Maximum atomic spin moment and gap between filled and empty levels for a set of point defects in crystals that contain bismuth

This table contains 6 point defects in crystals that contain bismuth. Their maximum atomic spin moment and gap between filled and empty levels were computed with PBE+D3(BJ) in VASP 6.6.1.

| crystal | crystal structure | defect | max. spin moment of an atom (μB) | gap between filled and empty levels (eV) |
|---|---|---|---|---|
| MnBi2Te2Se2 | R-3m | Mn-on-Te antisite, cell of 28 atoms | 4.3 | 0.28 |
| Bi2Se3 | Pnma | 12.5% Cr | 3.0 | 0.54 |
| BiF5 | I4/m | Hf-doped, cell of 24 atoms | 0.5 | 1.20 |
| Bi4Te3S3 | C2/m | Bi vacancy (site 1 of 2), cell of 29 atoms | 0.2 | 0.00 |
| Bi2SbTe3 | P3m1 | Bi vacancy (site 3 of 4), cell of 35 atoms | 0.1 | 0.00 |
| Bi3Te2Se | P3m1 | Bi vacancy (site 3 of 6), cell of 35 atoms | 0.1 | 0.00 |

A general tendency is observed for the gap between filled and empty levels and the maximum atomic spin moment to rise together. An exception is formed by Hf-doped BiF5 and the Mn-on-Te antisite in MnBi2Te2Se2: Hf-doped BiF5 has the larger gap between filled and empty levels (1.20 eV against 0.28 eV), yet its maximum atomic spin moment is smaller (0.5 μB against 4.3 μB).